Table of volume per atom, effective hole mass and Young's modulus for crystals that contain iodine

This table covers 9 crystals that contain iodine. Its columns give the volume per atom, effective hole mass and Young's modulus. The numbers come from GFN1-xTB calculations run in tblite 0.8.0.

| crystal | structure | volume per atom (Å³) | hole mass (mₑ) | Young's modulus (GPa) |
|---|---|---|---|---|
| Cu3I2Br | Cm | 28.0 | 1.044 | 42 |
| Cu3I2Br | Cc | 28.0 | 1.157 | 42 |
| NaAg4I5 | C2/m | 29.2 | 0.489 | 42 |
| Cu2IBr | Pmc2_1 | 27.2 | 1.508 | 39 |
| Ag2ICl | R-3m | 25.2 | 0.507 | 34 |
| Cu2HgI4 | I-42m | 33.5 | 1.343 | 29 |
| CuAgHgI4 | P222 | 36.3 | 1.568 | 22 |
| NaLiAg6I8 | F-43m | 35.7 | 0.727 | 22 |
| NaAg3I4 | P-43m | 36.9 | 0.729 | 19 |

Which crystal has the largest volume per atom? The answer is NaAg3I4, with 36.9 Å³. The smallest volume per atom is found for Ag2ICl, with 25.2 Å³. The volume per atom and the Young's modulus tend to move in opposite directions. Where the volume per atom is larger, the Young's modulus is usually lower. A few crystals may not follow this. Not every crystal follows this trend. Compare NaAg4I5 with Ag2ICl. NaAg4I5 has the larger volume per atom of the two, 29.2 Å³ against 25.2 Å³. Yet its Young's modulus is higher, 42 GPa against 34 GPa. Let us compare averages. The 3 crystals that contain bromine have a mean volume per atom of 27.7 Å³. The rest have a mean volume per atom of 32.8 Å³.